Films that contain selenium: surface energy and mean nearest-neighbour distance

We list 9 films that contain selenium in the table below. Each row shows the surface energy and mean nearest-neighbour distance of one crystal. These values were computed with MACE-MPA-0 in MACE.

```
crystal,crystal structure,film,surface energy (J/m²),mean nearest-neighbour distance (Å)
AgSbTeSe(11-20),P3m1,4.2 Å,0.09,2.65
Pb5SeS4(100),C2/m,18.5 Å,0.29,2.84
Co2GeSeS2(001),P2_1,5.5 Å,0.64,2.25
Cd5TeSe4(100),I-4m2,8.9 Å,0.23,2.66
Zn2Hg3Te3Se2(11-20),R3m,4.5 Å,0.07,2.61
ZnCdSe2(11-20),R3m,8.4 Å,0.25,2.50
Na2SeO(110),P4/mmm,8.2 Å,0.34,2.48
BaSeO4(100),Pnma,9.2 Å,0.56,1.84
Bi2Se2O(100),P4/nmm,8.1 Å,0.24,2.51
```

The largest mean nearest-neighbour distance belongs to Pb5SeS4(100). The smallest mean nearest-neighbour distance belongs to BaSeO4(100). Crystals with a larger mean nearest-neighbour distance mostly have a lower surface energy. Compare Pb5SeS4(100) with Zn2Hg3Te3Se2(11-20). The mean nearest-neighbour distance is larger for Pb5SeS4(100) (2.84 Å against 2.61 Å). The surface energy is higher for Pb5SeS4(100) (0.29 J/m² against 0.07 J/m²). This runs against the tendency.